Results for crystals that contain selenium: degree of spin polarisation near the Fermi level and net spin moment per atom

The table below gives the degree of spin polarisation near the Fermi level and net spin moment per atom of 9 crystals that contain selenium, as calculated with PBEsol in VASP. The calculations were done on structures that had previously been relaxed with PBE. The mean atomic mass is not a result of the calculations but follows directly from the formula.

| crystal | degree of spin polarisation (%) | mean atomic mass (u) | net moment per atom (μB) |
|---|---|---|---|
| NaLiMn2Se4 (Pm) | 99.66 | 57.0 | 1.000 |
| SrCo2SeC (I4mm) | 3.20 | 59.3 | 0.070 |
| SrFeSe2N (P4/mmm) | 43.97 | 63.1 | 0.269 |
| TiCrSe2 (P-3m1) | 4.16 | 64.5 | 0.965 |
| Cr3Se4 (C2/m) | 73.50 | 67.4 | 1.423 |
| TaV2MoSe6 (R3) | 58.05 | 85.3 | 0.310 |
| TaVSe5 (I4mm) | 29.67 | 89.5 | 0.115 |
| TaVSe5 (Pm) | 37.67 | 89.5 | 0.099 |
| Ba2CuSe3 (P-6) | 17.27 | 95.9 | 0.134 |

The highest degree of spin polarisation near the Fermi level in the table is found for NaLiMn2Se4 (99.66 %), and the lowest for SrCo2SeC (3.20 %). A tendency can be seen for the degree of spin polarisation near the Fermi level to be higher where the net spin moment per atom is larger. This does not hold for TiCrSe2 and TaVSe5 (Pm). The net spin moment per atom of TiCrSe2 is larger (0.965 μB against 0.099 μB), but its degree of spin polarisation near the Fermi level is lower, at 4.16 % against 37.67 %.